A worked example: volume per atom and elastic constant C12 in crystals with the zinc-blende structure that contain carbon

We calculated the volume per atom and elastic constant C12 of 8 crystals with the zinc-blende structure that contain carbon with PBE, running the calculations in VASP. The table gathers the results. Note the difference in origin: the mean atomic mass follows from the formula, not from the calculations.

| crystal | volume per atom (Å³) | mean atomic mass (u) | C12 (GPa) |
|---|---|---|---|
| GeC | 12.21 | 42 | 100.94 |
| SiC | 10.50 | 20 | 126.82 |
| ZrC | 16.50 | 52 | 131.93 |
| TiC | 13.22 | 30 | 149.94 |
| HfC | 16.01 | 95 | 151.70 |
| NbC | 14.15 | 52 | 166.40 |
| TaC | 14.11 | 96 | 174.63 |
| WC | 13.00 | 98 | 232.66 |

As a rough rule, crystals with a higher elastic constant C12 also tend to have a higher mean atomic mass. Not every pair follows this rule. SiC has a higher elastic constant C12 than GeC (126.82 GPa against 100.94 GPa), yet its mean atomic mass is lower: 20 u against 42 u. A close match in elastic constant C12 does not mean a close match in mean atomic mass. With 149.94 GPa and 151.70 GPa, TiC and HfC are nearly equal in elastic constant C12, yet their mean atomic mass is 30 u and 95 u. Scanning the elastic constant C12 column, you will find the largest value for WC, at 232.66 GPa, and the smallest for GeC, at 100.94 GPa.